Unnamed-code calculations with r2SCAN supplied the shear modulus, band gap and mean nearest-neighbour distance of the 11 crystals that contain oxygen tabulated below.

```
crystal              structure  shear modulus (GPa)  band gap (eV)  mean nearest-neighbour distance (Å)
Sn2PbO4               P4_2/mbc                 17.0            0.4                               2.1589
Ca2CrWO8                 I-4m2                 30.7            3.1                               1.8189
TaNbP2O10                 P4mm                 68.4            3.7                               1.6009
ScGa11Ge6O30                P1                 68.7            3.5                               1.8173
Nb3GeO8                 P4/mmm                 75.0            0.0                               2.0944
Sr2MgReO6                Fm-3m                 76.6            0.0                               2.0972
AlGa2InO6                P-3m1                 80.6            2.9                               1.9569
HfTiNi2O6                   R3                 81.5            2.4                               1.9638
IrRu3O8                   Immm                107.9            0.0                               1.9401
AlRuO3        cubic perovskite                115.7            0.0                               1.9855
CO2                      I-42d                137.3            8.6                               1.3906
```

Between Sn2PbO4, at 17.0 GPa, and CO2, at 137.3 GPa, lie all other shear moduli of the table. No clear relation between shear modulus and mean nearest-neighbour distance appears in this table.